## A comparison of minimum direct gaps in crystals of space group Fm-3m

For this report, 10 crystals of space group Fm-3m were studied. Their minimum direct gaps, as calculated with LDA in CP2K, are shown in the table. A separate method, PBEsol, was used to relax the crystal structures before these calculations were made. The mean atomic mass is included for comparison. It is found from the formula rather than from the calculations.

```
crystal     minimum direct gap (eV)  mean atomic mass (u)
Cs2AgSbCl6                     2.15                 70.81
TiSnPb2O6                      2.44                 67.70
Cs2SnCl6                       2.39                 66.36
Cs2InAgF6                      1.69                 60.25
Rb2TiCl6                       2.03                 47.94
K2GaAgCl6                      0.38                 46.85
CaTi2SnO6                      1.55                 35.05
CaTi2GeO6                      1.84                 30.44
K3GaF6                         5.69                 30.10
K3ScF6                         6.13                 27.62
```

The minimum direct gap and the mean atomic mass do not seem to be related in any clear way for these crystals.